### Films with (001) faces that contain silicon: surface energy and mean nearest-neighbour distance

The surface energy and mean nearest-neighbour distance of 17 films with (001) faces that contain silicon are given below. Each value is a calculated result. The calculations used PET-OMat-S in UPET.

```
crystal         crystal structure    film  surface energy (J/m²)  mean nearest-neighbour distance (Å)
MoSi2(001)                 I4/mmm  15.7 Å                  2.119                                2.570
TiSi(001)                    Pnma  10.0 Å                  2.310                                2.472
TaW3Si8(001)                 C2/m   7.9 Å                  2.165                                2.556
Mo3Si4Ge2(001)               C2/m   6.2 Å                  1.692                                2.599
NiSi(001)                    Pmmn   4.7 Å                  1.740                                2.349
FePtSi2(001)                 P2_1   9.4 Å                  1.351                                2.308
CoRuSi2(001)                 P2_1   4.6 Å                  1.939                                2.351
TiMo2Si6(001)                C222  19.5 Å                  1.809                                2.515
FeNiSi2(001)                 P2_1  13.4 Å                  2.425                                2.292
CoNiSi2(001)                 P2_1   4.5 Å                  1.273                                2.289
Ta3SiGe5(001)                  C2  20.1 Å                  1.409                                2.639
SiO2(001)                  rutile  16.2 Å                  2.531                                1.738
Co2PtSi6(001)                Immm  22.8 Å                  1.635                                2.330
W2MoSi6(001)                 Immm  14.5 Å                  2.567                                2.584
CoNi2Si6(001)                Immm  11.4 Å                  1.309                                2.313
Si2SnO6(001)                 C2/c   5.1 Å                  1.466                                1.692
TiCoSi(001)                  Pnma   3.4 Å                  2.325                                2.313
```

The highest surface energy belongs to W2MoSi6(001), with 2.567 J/m². The lowest belongs to CoNiSi2(001), with 1.273 J/m². No clear link between the mean nearest-neighbour distance and the surface energy appears in this table. A similar mean nearest-neighbour distance does not mean a similar surface energy. FeNiSi2(001) and CoNiSi2(001) show this. Their mean nearest-neighbour distances are 2.292 Å and 2.289 Å, their surface energies 2.425 J/m² and 1.273 J/m².